Crystals of space group P-4m2 that contain tellurium: lattice parameter a, longitudinal speed of sound and Debye temperature

The table lists 6 crystals of space group P-4m2 that contain tellurium. For each one it gives the lattice parameter a, longitudinal speed of sound and Debye temperature. All values were calculated with r2SCAN in the unnamed plane-wave code.

| crystal | a (Å) | longitudinal speed of sound (km/s) | elastic Debye temperature (K) |
|---|---|---|---|
| Al3CuP2Te2 | 4.041 | 5.5 | 346 |
| Zn2TeSe | 4.179 | 4.1 | 252 |
| Th2AsPTe2 | 4.314 | 3.9 | 234 |
| CdHgTeS | 4.423 | 3.1 | 146 |
| Hg2TeS | 4.433 | 2.8 | 113 |
| MgCdTe2 | 4.612 | 3.5 | 175 |

Compare the longitudinal speed of sound and lattice parameter a columns. Mostly, where the longitudinal speed of sound is higher, the lattice parameter a is smaller. Compare MgCdTe2 (longitudinal speed of sound 3.5 km/s, lattice parameter a 4.612 Å) with CdHgTeS (longitudinal speed of sound 3.1 km/s, lattice parameter a 4.423 Å). MgCdTe2 has the higher longitudinal speed of sound, yet the larger lattice parameter a. The lattice parameter a is largest for MgCdTe2 (4.612 Å) and smallest for Al3CuP2Te2 (4.041 Å). Keep in mind that some of these crystals exist only on paper. Calculations like these cannot tell whether all of them can be made.